### Computed values of mean nearest-neighbour distance, formation energy and density for crystals of three elements

In the table that follows, 8 crystals of three elements are listed together with their mean nearest-neighbour distance, formation energy and density, as calculated with PBEsol in the unnamed code. It should be borne in mind that the mean atomic mass is determined by the chemical formula alone and was not calculated.

\begin{tabular}{lrrrrr}
\hline
crystal & structure & mean nearest-neighbour distance (Å) & mean atomic mass (u) & formation energy (eV/atom) & density (g/cm³) \\
\hline
Si3GeO8 & R3m & 1.6162 & 23.7 & -2.50 & 2.2 \\
Sc5GaN6 & C2/m & 2.2002 & 31.5 & -1.72 & 4.8 \\
Si3Ge2Sn5 & R3m & 2.5589 & 82.3 & 0.16 & 5.0 \\
Ni2BC & Cc & 1.7696 & 35.1 & 0.14 & 7.3 \\
FeNi6Pt & Cmcm & 2.4693 & 75.4 & -0.06 & 11.2 \\
SrGa2Au3 & P6/mmm & 2.7655 & 136.3 & -0.48 & 11.2 \\
TaAlRu2 & Heusler & 2.6516 & 102.5 & -0.72 & 11.9 \\
SrZnAu5 & I-4m2 & 2.7825 & 162.5 & -0.41 & 14.2 \\
\hline
\end{tabular}

As a rule, though not without exceptions, the crystals with the larger mean nearest-neighbour distances are also those with the higher mean atomic masses. Comparison of Sc5GaN6 with Ni2BC shows a departure from this pattern. The mean nearest-neighbour distance of Sc5GaN6 is larger (2.2002 Å compared with 1.7696 Å), whereas its mean atomic mass is lower (31.5 u compared with 35.1 u). At one end of the range lies SrZnAu5, with a mean nearest-neighbour distance of 2.7825 Å, and at the other end lies Si3GeO8, with a mean nearest-neighbour distance of 1.6162 Å.